Table of effective electron mass and effective hole mass across crystals of three elements

The following table gives calculated effective electron mass and effective hole mass for 11 crystals of three elements. The calculations used vdW-DF2 and were carried out in SIESTA. Before these calculations, all structures had been relaxed with r2SCAN.

\begin{tabular}{lrr}
\hline
crystal & electron mass (mₑ) & hole mass (mₑ) \\
\hline
HfGeO4 (Cmmm) & 0.34 & 1.7 \\
Si9GeSn2 (Fmm2) & 0.19 & 0.3 \\
InAlN2 (Cm) & 0.19 & 0.5 \\
Al4InSb5 (R3m) & 0.06 & 0.2 \\
Ti3SiO8 (Immm) & 1.32 & 1.9 \\
TiSiO4 (I4\_1md) & 2.05 & 1.6 \\
RbPbCl3 (cubic perovskite) & 0.28 & 0.2 \\
TiRuO3 (R3c) & 1.38 & 1.0 \\
LiGaSe2 (I-42d) & 0.24 & 0.5 \\
Al2SbAs (R3m) & 0.11 & 0.2 \\
TiSi3O8 (Immm) & 1.65 & 1.5 \\
\hline
\end{tabular}

In most rows, a larger effective hole mass is paired with a larger effective electron mass. Treat this as a tendency, not a rule. A counterexample: InAlN2 (effective hole mass 0.5 mₑ, effective electron mass 0.19 mₑ) and RbPbCl3 (effective hole mass 0.2 mₑ, effective electron mass 0.28 mₑ). The effective hole mass of InAlN2 is larger, yet its effective electron mass is smaller. The 4 crystals that contain titanium have a mean effective electron mass of 1.60 mₑ. The others average 0.20 mₑ.